The table below lists the degrees of spin polarisation near the Fermi level of 11 crystals that contain oxygen, calculated with r2SCAN in the unnamed plane-wave code. All structures were relaxed with PBEsol before these calculations were carried out. The mean atomic mass in the table is not a result of the calculations but follows directly from the formula.

| crystal | degree of spin polarisation (%) | mean atomic mass (u) |
|---|---|---|
| Ru2SnPbO6 (P4/mmm) | 31.1 | 62 |
| CaIrO3 (Cmcm) | 64.6 | 56 |
| Lu2TiCoO6 (Fm-3m) | 88.5 | 55 |
| Ba2VSbO6 (Pm) | 78.5 | 54 |
| SmYO2F2 (R3m) | 100.0 | 52 |
| Ba2VAsO6 (Amm2) | 83.6 | 50 |
| La2TiCoO6 (Fm-3m) | 100.0 | 48 |
| CdCo3O4 (Pm) | 72.9 | 44 |
| Ca2HfVO6 (P4/mmm) | 100.0 | 41 |
| TiV3O6 (R3) | 3.6 | 30 |
| MgCrO2 (R-3m) | 84.1 | 27 |

Within this table, degree of spin polarisation near the Fermi level cannot be predicted from mean atomic mass in any evident way.